Below are Fermi velocity and density of states near the Fermi level of 9 crystals of space group R3m. None of the values is measured. They were computed in FLEUR MaX-R8.1 with PBEsol. Before these calculations, each structure was relaxed with PBE. Unlike the other columns, the mean atomic mass is taken from the formula.

```
crystal  mean Fermi velocity (×10⁵ m/s)  DOS within 0.2 eV of the Fermi level (states/eV per atom)  mean atomic mass (u)
MoSiC2                              3.1                                                      0.400                    37
ZrAlSiC                             4.6                                                      0.410                    40
TiNbCN                              6.2                                                      0.352                    42
ZrNbCN                              6.6                                                      0.337                    53
WSiC2                               3.4                                                      0.403                    59
CdSnN2                              2.0                                                      0.168                    65
TaVSiC                              3.5                                                      0.901                    68
HfNbCN                              6.6                                                      0.336                    74
Hg2BiCl                             3.4                                                      0.203                   161
```

Mean Fermi velocity: 6.5 ×10⁵ m/s for the 3 crystals that contain niobium, 3.3 ×10⁵ m/s for all others. There is no clear pattern between the density of states near the Fermi level and the Fermi velocity in this data.